**Point defects in crystals that contain sodium: maximum atomic spin moment and gap between filled and empty levels**

This table covers 8 point defects in crystals that contain sodium. For each, it gives the maximum atomic spin moment and gap between filled and empty levels, calculated with LDA in SIESTA. All geometries had been optimized with PBEsol before this work.

| crystal | crystal structure | defect | max. spin moment of an atom (μB) | gap between filled and empty levels (eV) |
|---|---|---|---|---|
| NaBiSe2 | R3m | Se interstitial, cell of 33 atoms | 0.858 | 0.10 |
| NaBH4 | P4_2/nmc | H vacancy, cell of 23 atoms | 0.519 | 0.82 |
| NaI | rock salt | H interstitial, cell of 33 atoms | 0.503 | 1.23 |
| Na2TaNbO6 | R-3 | Na-on-Ta antisite, cell of 40 atoms | 0.387 | 0.00 |
| NaNO3 | R-3c | 4.17% Cl | 0.351 | 0.76 |
| Na3AlGeSe | Ima2 | Na vacancy (6-fold site), cell of 23 atoms | 0.277 | 0.00 |
| Na2GeO3 | Cmc2_1 | Sb-doped, cell of 36 atoms | 0.216 | 0.00 |
| NaPF6 | R-3 | Na vacancy, cell of 31 atoms | 0.090 | 0.00 |

Gap between filled and empty levels and maximum atomic spin moment mostly rise together. A larger gap between filled and empty levels usually comes with a larger maximum atomic spin moment. The H interstitial in NaI and the Se interstitial in NaBiSe2 go against this trend. The gap between filled and empty levels of the H interstitial in NaI is larger (1.23 eV against 0.10 eV). Yet its maximum atomic spin moment is smaller: 0.503 μB against 0.858 μB.